# Crystals of three elements: calculated Debye temperature, bulk modulus and longitudinal speed of sound

The table below collects the calculated Debye temperature, bulk modulus and longitudinal speed of sound of 15 crystals of three elements, obtained with PET-OMat-S in UPET 0.3.1.

```
crystal           elastic Debye temperature (K)  bulk modulus (GPa)  longitudinal speed of sound (km/s)
Al3P2N (Cmc2_1)                          615.12                 107                               8.422
Nb3V2N5 (C2/m)                           424.16                 267                               6.817
Al2NiCu (P4/mmm)                         444.13                 137                               6.030
Co2WMo (Cmmm)                            419.52                 254                               5.640
HfW5N6 (C2/m)                            416.13                 247                               5.216
FeRu2Sn3 (Imma)                          331.54                 125                               4.902
NiPd2Rh (Pmm2)                           337.14                 176                               4.879
Ga4SbN3 (P6_3mc)                         275.71                  93                               4.626
HfZn2Al (P4/mmm)                         341.91                 102                               4.617
CdNi4Ge (P-6m2)                          243.40                 153                               4.556
GaCu6Sn (P-6m2)                          301.24                 113                               4.371
Fe2PdPt (P4mm)                           238.11                 167                               4.162
CoPdGe2 (P2_1)                           259.56                 106                               4.032
Cu3AsSe4 (P-43m)                         209.40                  64                               3.979
TaNbBi2 (Cm)                             188.04                 110                               3.514
```

In general, a higher longitudinal speed of sound goes together with a higher Debye temperature, though not in every case. An exception appears with FeRu2Sn3 and HfZn2Al. Although FeRu2Sn3 has the higher longitudinal speed of sound (4.902 km/s against 4.617 km/s), its Debye temperature of 331.54 K is lower than the 341.91 K of HfZn2Al. Among the 4 crystals that contain nitrogen, the mean longitudinal speed of sound is 6.270 km/s, compared with 4.607 km/s for the remaining ones.